**Effective hole mass, band gap and effective electron mass in a set of crystals of three elements**

I used Quantum ESPRESSO 7.5 with rVV10 to calculate the effective hole mass, band gap and effective electron mass of 7 crystals of three elements, and the table lists the results. Before these calculations, I relaxed the crystal structures with PBE+D3(BJ). The mean atomic mass is fixed by the formula of each crystal and is therefore not a calculated result.

| crystal | structure | hole mass (mₑ) | band gap (eV) | electron mass (mₑ) | mean atomic mass (u) |
|---|---|---|---|---|---|
| In4Se3S | P3m1 | 0.1 | 0.34 | 0.072 | 91.0 |
| HfPtS4 | P2/m | 0.6 | 0.68 | 0.432 | 83.6 |
| HfSnS4 | P3m1 | 0.9 | 0.94 | 0.551 | 70.9 |
| GaInS2 | R3m | 0.3 | 0.80 | 0.143 | 62.2 |
| ZrSnS4 | P3m1 | 0.8 | 0.84 | 0.613 | 56.4 |
| Al4Se3S | P3m1 | 0.4 | 1.17 | 0.480 | 47.1 |
| CaClF | P3m1 | 2.2 | 4.56 | 1.263 | 31.5 |

At 4.56 eV, the band gap of CaClF is the largest in the set. The smallest band gap belongs to In4Se3S, with 0.34 eV. Where one crystal has a higher mean atomic mass than another, its band gap is in most cases smaller. The tendency does not hold for HfSnS4 and GaInS2. The mean atomic mass is 70.9 u for HfSnS4 and 62.2 u for GaInS2, so it is higher for HfSnS4, whereas the band gap of HfSnS4 (0.94 eV) is larger than that of GaInS2 (0.80 eV).